The elastic constant C13, density and effective electron mass given here for 12 crystals that contain zinc are results of PBEsol calculations run in SIESTA.

| crystal | structure | C13 (GPa) | density (g/cm³) | electron mass (mₑ) |
|---|---|---|---|---|
| ZnWN2 | P6_3/mmc | 158.1 | 11.734 | 0.443 |
| ZnO | wurtzite | 119.7 | 5.742 | 0.154 |
| MgZn2CdO4 | P3m1 | 106.5 | 5.371 | 0.151 |
| MgZnO2 | P3m1 | 104.7 | 4.237 | 0.243 |
| ZnSiN2 | R3m | 99.3 | 4.793 | 0.231 |
| ZnCd3SeS3 | R3m | 52.4 | 5.054 | 0.119 |
| Zn2SeS | P3m1 | 46.4 | 4.699 | 0.145 |
| ZnTe | P6_422 | 43.8 | 6.165 | 0.061 |
| ZnAlAsS | R3m | 39.0 | 3.846 | 0.162 |
| MgZnSe2 | R3m | 38.0 | 4.145 | 0.127 |
| ZnCdCl4 | I-4 | 9.5 | 3.230 | 0.434 |
| Zn2PI | P3m1 | 8.6 | 4.741 | 0.180 |

A higher density mostly goes with a higher elastic constant C13 in this table. ZnTe has a higher density than MgZnO2, 6.165 g/cm³ against 4.237 g/cm³. Its elastic constant C13 is nevertheless lower, 43.8 GPa against 104.7 GPa. Crystals that contain oxygen, 3 in number, have a mean elastic constant C13 of 110.3 GPa, while the rest average 55.0 GPa. Although ZnSiN2 and Zn2PI are close in density (4.793 g/cm³ against 4.741 g/cm³), their elastic constants C13 are 99.3 GPa and 8.6 GPa.